### Crystals of space group Pm that contain germanium compared by formation energies

The table lists formation energies for 8 crystals of space group Pm that contain germanium, calculated with PBE in VASP. Unlike the other columns, the mean atomic mass is fixed by the formula alone.

```
crystal      mean atomic mass (u)  formation energy (eV/atom)
NiPt5SiGe2                    134                      −0.446
Pt2SiGe                       123                      −0.495
CoPt5Si5Ge                    104                      −0.544
Ni4Pt2Si5Ge                    70                      −0.438
Ni8Si3Ge5                      57                      −0.368
W2GeSnO10                      51                      −1.732
Ge3SnC4                        48                       0.610
CdNi3Ge4O8                     44                      −0.804
```

No pattern connecting formation energy and mean atomic mass emerges from this table. Of all entries, Ge3SnC4 reaches the highest formation energy, 0.610 eV/atom, while W2GeSnO10 has the lowest formation energy, −1.732 eV/atom.